**Computed values of product of resistivity and mean free path, density of states near the Fermi level and c-axis Drude plasma energy for crystals of space group P4mm that contain ruthenium**

The following table contains calculated product of resistivity and mean free path, density of states near the Fermi level and c-axis Drude plasma energy for 9 crystals of space group P4mm that contain ruthenium. The calculations used PBE as implemented in VASP.

<table>
<tr><th>crystal</th><th>resistivity × mean free path (×10⁻¹⁶ Ω m²)</th><th>DOS within 0.2 eV of the Fermi level (states/eV per atom)</th><th>c-axis Drude plasma energy (eV)</th></tr>
<tr><td>TiCuRuW</td><td>17.00</td><td>0.482</td><td>2.368</td></tr>
<tr><td>Al3NiRhRu</td><td>16.73</td><td>0.281</td><td>3.808</td></tr>
<tr><td>Al3NiPtRu</td><td>13.16</td><td>0.294</td><td>3.521</td></tr>
<tr><td>TiPtRuW</td><td>11.15</td><td>0.825</td><td>3.030</td></tr>
<tr><td>Al2Ni2PtRu</td><td>11.00</td><td>0.909</td><td>3.720</td></tr>
<tr><td>TaCoPtRu</td><td>9.65</td><td>1.041</td><td>3.604</td></tr>
<tr><td>TiCoCuRu</td><td>9.36</td><td>1.093</td><td>4.399</td></tr>
<tr><td>TiTaAlRu</td><td>9.29</td><td>1.137</td><td>2.638</td></tr>
<tr><td>PtRhRu2</td><td>4.59</td><td>1.141</td><td>6.639</td></tr>
</table>

PtRhRu2 has the highest density of states near the Fermi level in the table, 1.141 states/eV per atom. The lowest value, 0.281 states/eV per atom, belongs to Al3NiRhRu. Crystals with a larger product of resistivity and mean free path generally have a lower density of states near the Fermi level. TiCuRuW and Al3NiRhRu are one exception. TiCuRuW has the larger product of resistivity and mean free path of the two, 17.00 ×10⁻¹⁶ Ω m² compared with 16.73 ×10⁻¹⁶ Ω m², while its density of states near the Fermi level, 0.482 states/eV per atom, is higher than that of Al3NiRhRu, 0.281 states/eV per atom. The mean density of states near the Fermi level is 0.495 states/eV per atom for the 3 crystals that contain nickel and 0.953 states/eV per atom for the rest.